Computed formation energy, density and mean nearest-neighbour distance for crystals of space group Pmmn

Listed below are the formation energy, density and mean nearest-neighbour distance of 12 crystals of space group Pmmn, as calculated in UPET with PET-OMat-S. It should be kept in mind that the mean atomic mass follows from the formula and is therefore not an outcome of the calculations.

| crystal | formation energy (eV/atom) | density (g/cm³) | mean atomic mass (u) | mean nearest-neighbour distance (Å) |
|---|---|---|---|---|
| ScZrN2 | −1.934 | 5.8 | 41 | 2.270 |
| ScTiN2 | −1.873 | 4.8 | 30 | 2.151 |
| Ti2CN | −1.366 | 5.1 | 30 | 2.134 |
| ScGaN2 | −0.975 | 5.5 | 36 | 2.154 |
| TiNbSiGe | −0.407 | 6.3 | 60 | 2.588 |
| TiTaSiGe | −0.336 | 8.6 | 82 | 2.578 |
| AlCu | −0.163 | 5.5 | 45 | 2.546 |
| CuPt | −0.104 | 15.4 | 129 | 2.597 |
| NiCu2Sn | −0.060 | 9.2 | 76 | 2.607 |
| Cu3Ge | −0.006 | 8.6 | 66 | 2.594 |
| InBi | 0.027 | 8.8 | 162 | 3.157 |
| Ni3Ru | 0.110 | 9.9 | 69 | 2.530 |

In most cases, a higher formation energy is accompanied by a higher density. InBi departs from this tendency: its formation energy is higher than that of CuPt (0.027 eV/atom against −0.104 eV/atom), yet its density is lower (8.8 g/cm³ against 15.4 g/cm³). The highest formation energy in the table belongs to Ni3Ru, at 0.110 eV/atom, while the lowest is that of ScZrN2, at −1.934 eV/atom.